**Computed electron affinity and mean nearest-neighbour distance of films that contain vanadium**

For 6 films that contain vanadium, the table gives the electron affinity and mean nearest-neighbour distance calculated with r2SCAN+rVV10 in the unnamed code.

| crystal | crystal structure | film | electron affinity (eV) | mean nearest-neighbour distance (Å) |
|---|---|---|---|---|
| YVO4(101) | I4_1/a | 4.6 Å | 3.4 | 1.786 |
| MgVO3(010) | Cmcm | 10.1 Å | 3.6 | 1.814 |
| LuVO4(110) | I4_1/amd | 5.0 Å | 4.5 | 1.786 |
| NbVO5(010) | Cm | 9.2 Å | 4.9 | 1.736 |
| TaVO5(010) | P2_1/m | 9.3 Å | 5.2 | 1.778 |
| BiVO4(100) | P4/nbm | 8.4 Å | 5.6 | 1.827 |

In these data, electron affinity and mean nearest-neighbour distance do not appear to be related in any clear way. Mean nearest-neighbour distance ranges from 1.736 Å for NbVO5(010) to 1.827 Å for BiVO4(100).